This table collects 9 crystals of space group Cm that contain nitrogen together with their density and formation energy. The values come from calculations with vdW-DF-C09, run in SIESTA 5.4.2.

```
crystal	density (g/cm³)	formation energy (eV/atom)
HfWN	15.6	-1.07
Ga2In3N5	6.5	-0.38
YAl3N4	3.8	-1.58
Ga5InN6	6.2	-0.68
Al3B3Sb2N4	4.1	-0.49
YAl3PN3	3.6	-1.39
Al2In3N5	5.8	-0.74
ZrWN	11.7	-1.06
Ta3NbN4O4	7.8	-2.23
```

Of all the crystals in the table, Ga2In3N5 has the highest formation energy, -0.38 eV/atom, and Ta3NbN4O4 has the lowest, -2.23 eV/atom. For this set of crystals, there is no clear link between the formation energy and the density. The crystals that contain indium, 3 in all, have a mean formation energy of -0.60 eV/atom, while the other crystals have a mean of -1.30 eV/atom. Keep in mind that calculations like these don't tell us whether all of these crystals can actually be made. Some of them exist only on paper.